**Calculated values for crystals of three elements: minimum direct gap, mean nearest-neighbour distance, electronic permittivity and maximum zone-centre phonon frequency without LO shift**

Here we turn to 14 crystals of three elements. Their minimum direct gap, mean nearest-neighbour distance, electronic permittivity and maximum zone-centre phonon frequency without LO shift, as listed in the table, come from calculations with PBEsol performed in the unnamed plane-wave code.

| crystal | minimum direct gap (eV) | mean nearest-neighbour distance (Å) | electronic relative permittivity | max. phonon at Γ, no LO shift (cm⁻¹) |
|---|---|---|---|---|
| Si2CN4 (P2_1/m) | 2.377 | 1.576 | 4.823 | 1196.77 |
| ZrTi3O8 (Pm) | 3.192 | 1.854 | 4.028 | 985.83 |
| HfSi2N4 (R3m) | 2.326 | 1.864 | 7.337 | 938.76 |
| HfTi3O8 (P-42m) | 2.554 | 1.902 | 7.126 | 774.63 |
| ThTi2O6 (C2/m) | 3.270 | 1.934 | 5.538 | 750.94 |
| SrCu2O2 (I4_1/amd) | 1.728 | 1.946 | 6.271 | 609.50 |
| YAlO3 (R-3c) | 5.096 | 1.956 | 4.286 | 760.52 |
| MoPb2O5 (C2/m) | 2.912 | 1.972 | 4.774 | 897.77 |
| YGaO3 (R-3c) | 4.105 | 2.012 | 4.672 | 706.39 |
| GaAlN2 (C2/m) | 2.161 | 2.057 | 6.508 | 720.15 |
| Zr3HfO8 (P-42m) | 4.208 | 2.067 | 5.490 | 702.94 |
| Al3As2P (Imm2) | 1.470 | 2.400 | 9.097 | 417.01 |
| Mg3ZnTe4 (P-43m) | 1.842 | 2.701 | 6.340 | 271.57 |
| Cs5RbF6 (P-3m1) | 5.735 | 2.940 | 2.385 | 236.37 |

Where the electronic permittivity is higher, the minimum direct gap is usually smaller. Counter to this trend, the electronic permittivity of HfSi2N4 (7.337) is higher than that of SrCu2O2 (6.271), and yet the minimum direct gap of HfSi2N4 (2.326 eV) is larger than that of SrCu2O2 (1.728 eV).